# Minimum optical phonon frequency, lattice parameter a and maximum zone-centre phonon frequency without LO shift across a set of crystals of space group I4/mmm that contain phosphorus

For 9 crystals of space group I4/mmm that contain phosphorus we list here the minimum optical phonon frequency, lattice parameter a and maximum zone-centre phonon frequency without LO shift, which were obtained from calculations with SevenNet-l3i5, carried out in SevenNet 0.13.0. Of the quantities in the table, only the mean atomic mass is not a calculated result, being given by the formula of each crystal.

```
crystal,min. optical phonon at Γ (cm⁻¹),mean atomic mass (u),a (Å),"max. phonon at Γ, no LO shift (cm⁻¹)"
Mg2InPO2,-92.89,38,3.9232,524.26
Sr2Ti2P2OF2,-146.44,43,4.0535,431.51
Sr4P2O,27.50,61,4.8336,355.17
Ba2Sr2P2O,31.52,75,4.8951,324.76
LaMg2PO2,-131.89,42,4.0886,389.90
Mg2ScPO2,-109.22,26,3.8872,452.73
YAu2P2,-56.60,109,3.9785,340.99
YMg2PO2,-92.95,33,3.9702,420.94
YAg2P2,-44.25,73,3.9946,335.32
```

Of the crystals listed, Ba2Sr2P2O has the highest minimum optical phonon frequency, 31.52 cm⁻¹, and Sr2Ti2P2OF2 the lowest, at −146.44 cm⁻¹. The maximum zone-centre phonon frequency without LO shift and the minimum optical phonon frequency tend to run in opposite directions: where the maximum zone-centre phonon frequency without LO shift is higher, the minimum optical phonon frequency is mostly lower. Compare Mg2InPO2 and LaMg2PO2. Although the maximum zone-centre phonon frequency without LO shift of Mg2InPO2 is higher (524.26 cm⁻¹ against 389.90 cm⁻¹), its minimum optical phonon frequency (−92.89 cm⁻¹) is higher than the −131.89 cm⁻¹ of LaMg2PO2. As the table of phonon frequencies is read, it should be kept in mind that a negative number represents an imaginary frequency, which in turn means that the structure cannot be stable in this form.